Formation energy, shear modulus and Debye temperature for crystals of space group C2/m

This data set lists the formation energy, shear modulus and Debye temperature of 20 crystals of space group C2/m. All values were calculated with PET-OMAD-S in UPET 0.3.1.

```json
[
  {"crystal": "Ta10NbV", "formation energy (eV/atom)": 0.0166, "shear modulus (GPa)": 27, "elastic Debye temperature (K)": 172.1},
  {"crystal": "SrCa5", "formation energy (eV/atom)": 0.0090, "shear modulus (GPa)": 8, "elastic Debye temperature (K)": 196.5},
  {"crystal": "Ta5NbRu6", "formation energy (eV/atom)": -0.2892, "shear modulus (GPa)": 74, "elastic Debye temperature (K)": 305.0},
  {"crystal": "Sn4TeSe2S", "formation energy (eV/atom)": -0.3953, "shear modulus (GPa)": 23, "elastic Debye temperature (K)": 216.0},
  {"crystal": "ZrTiW2C4", "formation energy (eV/atom)": -0.4986, "shear modulus (GPa)": 178, "elastic Debye temperature (K)": 608.7},
  {"crystal": "TaNb3V2C6", "formation energy (eV/atom)": -0.5660, "shear modulus (GPa)": 156, "elastic Debye temperature (K)": 651.9},
  {"crystal": "WMo5N6", "formation energy (eV/atom)": -0.5885, "shear modulus (GPa)": 203, "elastic Debye temperature (K)": 674.4},
  {"crystal": "MgZn3W4N8", "formation energy (eV/atom)": -0.5976, "shear modulus (GPa)": 107, "elastic Debye temperature (K)": 478.5},
  {"crystal": "SrCaCd4As4", "formation energy (eV/atom)": -0.6066, "shear modulus (GPa)": 29, "elastic Debye temperature (K)": 251.1},
  {"crystal": "LaAg2PS4", "formation energy (eV/atom)": -0.6116, "shear modulus (GPa)": 25, "elastic Debye temperature (K)": 262.4},
  {"crystal": "ZrTa3C4", "formation energy (eV/atom)": -0.7953, "shear modulus (GPa)": 156, "elastic Debye temperature (K)": 521.3},
  {"crystal": "BaMg2SbAs", "formation energy (eV/atom)": -0.8465, "shear modulus (GPa)": 27, "elastic Debye temperature (K)": 268.7},
  {"crystal": "Na3YIn2S6", "formation energy (eV/atom)": -1.2233, "shear modulus (GPa)": 29, "elastic Debye temperature (K)": 329.3},
  {"crystal": "Sc2AlInN4", "formation energy (eV/atom)": -1.2609, "shear modulus (GPa)": 120, "elastic Debye temperature (K)": 696.3},
  {"crystal": "Y9ScIn2N12", "formation energy (eV/atom)": -1.5490, "shear modulus (GPa)": 106, "elastic Debye temperature (K)": 566.1},
  {"crystal": "Hf5Nb2N7", "formation energy (eV/atom)": -1.7288, "shear modulus (GPa)": 145, "elastic Debye temperature (K)": 504.4},
  {"crystal": "Hf3Ti2TaN6", "formation energy (eV/atom)": -1.7975, "shear modulus (GPa)": 149, "elastic Debye temperature (K)": 537.6},
  {"crystal": "Zr2Ti3N5", "formation energy (eV/atom)": -1.9180, "shear modulus (GPa)": 138, "elastic Debye temperature (K)": 708.5},
  {"crystal": "ZrHf5N6", "formation energy (eV/atom)": -1.9478, "shear modulus (GPa)": 153, "elastic Debye temperature (K)": 505.1},
  {"crystal": "Zr2Hf3N5", "formation energy (eV/atom)": -1.9617, "shear modulus (GPa)": 146, "elastic Debye temperature (K)": 524.9}
]
```

In most cases, the entries with a higher Debye temperature are also those with a higher shear modulus. The trend does not hold for Sc2AlInN4 and ZrTa3C4. Although Sc2AlInN4 has the higher Debye temperature of the two (696.3 K versus 521.3 K), its shear modulus of 120 GPa is lower than that of ZrTa3C4 (156 GPa). Y9ScIn2N12 is a further exception: its Debye temperature of 566.1 K is higher than the 504.4 K of Hf5Nb2N7, yet its shear modulus of 106 GPa is lower than that of Hf5Nb2N7 (145 GPa). Averaged over the 3 entries that contain sulfur, the shear modulus is 26 GPa, compared with 113 GPa for the rest.